Calculated elastic constant C11 and lattice parameter a of crystals of the Cu3Au type

Calculated elastic constant C11 and lattice parameter a are tabulated for 13 crystals of the Cu3Au type. Calculations were done with PBE in VASP.

```
crystal	C11 (GPa)	a (Å)
LuMg3	44.9	4.614
YPb3	53.8	4.899
MnZn3	116.0	3.822
ZrZn3	127.7	4.073
Ag3Ru	135.8	4.065
MgPd3	156.7	3.967
Pd3Sn	207.2	4.039
CdPt3	234.7	4.041
AgPt3	259.7	3.996
Co3Pd	266.6	3.645
PdPt3	287.1	3.957
MnPt3	304.8	3.926
TaIr3	533.5	3.924
```

- At 533.5 GPa, the elastic constant C11 of TaIr3 is the highest in the table. The lowest is that of LuMg3, at 44.9 GPa.
- A larger lattice parameter a mostly goes with a lower elastic constant C11 here.
- Against this trend, the elastic constant C11 of CdPt3 (234.7 GPa) is higher than that of MnZn3 (116.0 GPa), even though the lattice parameter a of CdPt3 (4.041 Å) is larger than that of MnZn3 (3.822 Å).
- The lattice parameter a of MgPd3 (3.967 Å) is close to that of TaIr3 (3.924 Å). Their elastic constant C11, however, is 156.7 GPa and 533.5 GPa respectively.